# Calculated density of states near the Fermi level, density and lattice parameter a of crystals of space group C2/m that contain nickel

In this example we look at 12 crystals of space group C2/m that contain nickel. For each of them the table gives the density of states near the Fermi level, density and lattice parameter a, all calculated with LDA using SIESTA.

| crystal | DOS within 0.2 eV of the Fermi level (states/eV per atom) | density (g/cm³) | a (Å) |
|---|---|---|---|
| Al4NiCu | 0.400 | 4.8 | 8.424 |
| Li4NiPdAs4 | 0.204 | 4.9 | 12.393 |
| AlNi | 0.495 | 6.0 | 10.956 |
| Zn2Ni3Sn2 | 0.445 | 8.4 | 11.643 |
| NiHgPd2O4 | 0.451 | 9.0 | 11.837 |
| Ni3Sn4 | 0.387 | 9.0 | 12.034 |
| NiCu7 | 0.362 | 9.8 | 8.561 |
| Ni2Cu5 | 0.497 | 9.8 | 8.169 |
| Ni3Sn2Bi2 | 0.456 | 10.7 | 12.279 |
| InNiPt2 | 0.727 | 15.9 | 8.894 |
| ZnNiPt2 | 0.892 | 16.2 | 8.526 |
| CdNiPt2 | 0.958 | 16.3 | 9.021 |

There is a clear trend between the density of states near the Fermi level and the density. On the whole, the crystals with a higher density of states near the Fermi level also show a higher density. Not every pair follows the trend, however. AlNi has a higher density of states near the Fermi level than NiCu7, with 0.495 states/eV per atom compared with 0.362 states/eV per atom, but its density of 6.0 g/cm³ is lower than the 9.8 g/cm³ of NiCu7. The mean density of states near the Fermi level is 0.859 states/eV per atom for the 3 crystals that contain platinum and 0.411 states/eV per atom for the crystals that remain.